Shear modulus, longitudinal speed of sound and elastic constant C44 of crystals that contain strontium

All values below are calculated results, not measurements: shear modulus, longitudinal speed of sound and elastic constant C44 of 6 crystals that contain strontium, obtained with PET-OMat-S using UPET 0.3.1.

| crystal | structure | shear modulus (GPa) | longitudinal speed of sound (km/s) | C44 (GPa) |
|---|---|---|---|---|
| SrRhGe3 | I4mm | 27.4 | 4.2 | 32 |
| SrZrPd2As2 | R3m | 23.4 | 3.9 | 16 |
| SrHfSb2Te2 | P4mm | 22.2 | 3.2 | 18 |
| SrTiBePb2 | P4/nmm | 21.7 | 3.3 | 26 |
| SrZrBi2 | R-3m | 17.4 | 3.0 | 37 |
| SrSbH | R3m | 14.2 | 3.3 | 21 |

The highest shear modulus in the table belongs to SrRhGe3 (27.4 GPa), the lowest to SrSbH (14.2 GPa). Sorting by shear modulus roughly sorts by longitudinal speed of sound as well, with a higher shear modulus usually meaning a higher longitudinal speed of sound. SrHfSb2Te2 and SrSbH do not fit the tendency. The shear modulus of SrHfSb2Te2 is higher (22.2 GPa against 14.2 GPa), while its longitudinal speed of sound is lower (3.2 km/s against 3.3 km/s).